For 15 crystals of space group I-42d, we calculated the band gaps with PBEsol, using GPAW. The results are collected in the table below. All structures were taken from an earlier relaxation with PBE. Unlike the calculated values, the mean atomic mass comes from the formula rather than from the calculations.

```
crystal  mean atomic mass (u)  band gap (eV)
MnCdTe2                105.64           0.42
MgCdTe2                 97.98           1.31
LiInTe2                 94.24           1.31
InCuSe2                 84.08           0.00
CuInS2                  60.62           0.00
MgHfN2                  57.70           2.41
GaCuS2                  49.35           0.55
Si2PbN4                 45.63           0.80
Cd2SiO4                 45.27           1.49
MgGeP2                  39.72           1.39
ZrSi2N4                 29.06           2.72
ZnBeO2                  26.60           2.55
Si2GeN4                 26.40           3.06
LiBS2                   20.47           2.34
MgSiN2                  20.10           3.34
```

Of the crystals listed, 3 contain copper. Their band gap averages 0.18 eV, against 1.93 eV for the remaining ones. The mean atomic mass and the band gap largely run against each other here: a higher mean atomic mass usually comes with a smaller band gap. One departure concerns MgCdTe2 and CuInS2. With 97.98 u, MgCdTe2 has a higher mean atomic mass than CuInS2 with 60.62 u, but its band gap is larger: 1.31 eV compared with 0.00 eV.

Compared with measurements, band gaps from PBEsol are usually on the small side.